The surface energy and mean nearest-neighbour distance of films that contain tin

In the table that follows, 9 films that contain tin are listed together with their surface energy and mean nearest-neighbour distance, as calculated with MACE-MPA-0 in MACE.

\begin{tabular}{lrrrr}
\hline
crystal & crystal structure & film & surface energy (J/m²) & mean nearest-neighbour distance (Å) \\
\hline
SnBi(001) & Cmce & 13.0 Å & 0.25 & 3.13 \\
SnPbTe2(010) & C2/m & 11.5 Å & 0.28 & 3.11 \\
SnSe(110) & rock salt & 10.5 Å & 0.30 & 2.90 \\
CaSn(010) & Cmcm & 5.7 Å & 0.42 & 3.17 \\
SrSnP(001) & P4/nmm & 8.9 Å & 0.72 & 2.68 \\
ZrSnTe(100) & P4/nmm & 10.3 Å & 0.78 & 2.96 \\
ZnAg2SnO4(010) & C2/m & 8.0 Å & 0.80 & 2.06 \\
YAuSn(10-10) & P6\_3mc & 8.2 Å & 1.07 & 2.87 \\
ZnSnN2(11-20) & R3m & 5.1 Å & 1.21 & 1.99 \\
\hline
\end{tabular}

Of all entries, the mean nearest-neighbour distance of CaSn(010) is the largest, with 3.17 Å. The mean nearest-neighbour distance of ZnSnN2(11-20) is the smallest, with 1.99 Å. In general, a larger mean nearest-neighbour distance is accompanied by a lower surface energy, although the relation is not strict. An exception is provided by CaSn(010) and SnPbTe2(010). The mean nearest-neighbour distance is larger for CaSn(010), at 3.17 Å compared with 3.11 Å, yet the surface energy of CaSn(010) is higher, at 0.42 J/m² compared with 0.28 J/m².